## Density and volume per atom of crystals that contain molybdenum

Using VASP at the PBEsol+D3(BJ) level, we have calculated the density and volume per atom of 6 crystals that contain molybdenum, and the table below sets them side by side. The mean atomic mass listed in the table follows from the formula of each crystal and does not depend on the calculations.

| crystal | mean atomic mass (u) | density (g/cm³) | volume per atom (Å³) |
|---|---|---|---|
| MoS2 (P-6m2) | 53.4 | 5.231 | 16.94 |
| MoSi2 (P6_222) | 50.7 | 6.547 | 12.86 |
| MoS2 (P6_3/mmc) | 53.4 | 5.422 | 16.34 |
| Mo3Te6H (Cm) | 105.4 | 8.258 | 21.20 |
| WMo3Se8 (Pmm2) | 92.0 | 8.187 | 18.65 |
| MoS2 (R3m) | 53.4 | 5.462 | 16.22 |

In the table, Mo3Te6H has the largest volume per atom and MoSi2 the smallest, with values of 21.20 Å³ and 12.86 Å³ respectively. We can see a general tendency here: where the volume per atom is larger, the mean atomic mass is mostly higher as well.